Maximum zone-centre phonon frequency without LO shift, bulk modulus, elastic constant C44 and mean nearest-neighbour distance for a set of crystals of space group I4_1md

The table below lists the maximum zone-centre phonon frequency without LO shift, bulk modulus, elastic constant C44 and mean nearest-neighbour distance of 6 crystals of space group I4_1md, all calculated with PBE in VASP.

| crystal | max. phonon at Γ, no LO shift (cm⁻¹) | bulk modulus (GPa) | C44 (GPa) | mean nearest-neighbour distance (Å) |
|---|---|---|---|---|
| B2TeS2 | 756.69 | 67 | 60.79 | 2.01 |
| YTaO4 | 801.25 | 176 | 77.46 | 2.02 |
| Ba2O3 | 861.28 | 55 | 17.20 | 2.20 |
| CaMgHN | 1050.34 | 68 | 54.33 | 2.22 |
| NbN | 570.53 | 314 | 210.83 | 2.22 |
| TaP | 400.43 | 205 | 115.44 | 2.53 |

The elastic constant C44 ranges from 17.20 GPa for Ba2O3 up to 210.83 GPa for NbN. As a rule, crystals with a higher bulk modulus also have a higher elastic constant C44, though there are exceptions. Not every pair follows this. The elastic constant C44 of CaMgHN (54.33 GPa) is lower than that of B2TeS2 (60.79 GPa), even though CaMgHN has a higher bulk modulus, 68 GPa against 67 GPa.